## A look at the volume per atom, formation energy and density of crystals that contain silicon

Using SevenNet and SevenNet-0, I worked out the volume per atom, formation energy and density of 12 crystals that contain silicon. The results are gathered in the table.

```
crystal        structure  volume per atom (Å³)  formation energy (eV/atom)  density (g/cm³)
Si3GeSn3Pb2C3         Cm                  22.5                       0.527            5.936
Si5Sn               P3m1                  22.3                       0.090            3.212
Si5Ge               P3m1                  20.9                      -0.004            2.823
VSi3               Pm-3n                  13.5                      -0.118            4.170
Cd2SiSnN4             Pc                  14.2                      -0.150            6.268
WSi2              P6_422                  13.7                      -0.377            9.723
CoNi2Si6          I4/mmm                  13.2                      -0.420            4.823
CoSi           CsCl type                  10.8                      -0.448            6.703
CoPdSi2             P2_1                  12.6                      -0.509            7.292
Si3Ge3N8              Cc                  11.7                      -0.623            4.213
Si2GeSn3O12           P2                  16.7                      -1.879            3.731
HfTiSi2O8           Immm                   9.8                      -2.881            5.782
```

If I sort the table by volume per atom, Si3GeSn3Pb2C3 comes out on top at 22.5 Å³ and HfTiSi2O8 at the bottom at 9.8 Å³. The volume per atom and the formation energy largely move in step: the larger the one, the higher the other, as a rule.

The tendency does not hold for Si2GeSn3O12 compared with CoNi2Si6. Although the volume per atom of Si2GeSn3O12 is larger (16.7 Å³ against 13.2 Å³), its formation energy, -1.879 eV/atom, is lower than the -0.420 eV/atom of CoNi2Si6. Splitting the table in two, I get a mean volume per atom of 18.9 Å³ for the 4 crystals that contain tin and of 13.3 Å³ for the rest. A calculation of this kind cannot settle whether every crystal here can be made, and a few of them exist only on paper.